For 6 point defects in crystals that contain cadmium, the table reports distance to the site's neighbours, maximum atomic spin moment and change in volume per atom. All entries come from PBEsol calculations run in the unnamed code.

| crystal | crystal structure | defect | mean distance to neighbours (Å) | max. spin moment of an atom (μB) | change in volume (%) |
|---|---|---|---|---|---|
| MnCdSe2 | Cm | S-doped, cell of 32 atoms | 2.479 | 4.0 | −0.85 |
| Cd3Pd | Cu3Au type | Fe-doped, cell of 32 atoms | 2.926 | 2.6 | −0.26 |
| ZnCdO2 | Pmn2_1 | Cu-doped, cell of 32 atoms | 1.970 | 0.6 | −0.30 |
| CdTe | wurtzite | Mn-doped, cell of 36 atoms | 2.690 | 4.3 | −0.81 |
| CdGeP2 | I-42d | Ti-doped, cell of 32 atoms | 2.427 | 1.0 | −0.54 |
| CdF2 | I4/mmm | 4.17% O, −1.2% biaxial strain in the (001) plane | 2.296 | 0.7 | 0.21 |

Values of distance to the site's neighbours range from 1.970 Å for Cu-doped ZnCdO2 up to 2.926 Å for Fe-doped Cd3Pd. Sorting by maximum atomic spin moment shows a tendency: the larger the maximum atomic spin moment, the larger the distance to the site's neighbours, with some departures. For S-doped MnCdSe2 (maximum atomic spin moment 4.0 μB, distance to the site's neighbours 2.479 Å) and Fe-doped Cd3Pd (maximum atomic spin moment 2.6 μB, distance to the site's neighbours 2.926 Å), the tendency fails: the larger maximum atomic spin moment belongs to S-doped MnCdSe2, yet its distance to the site's neighbours is smaller.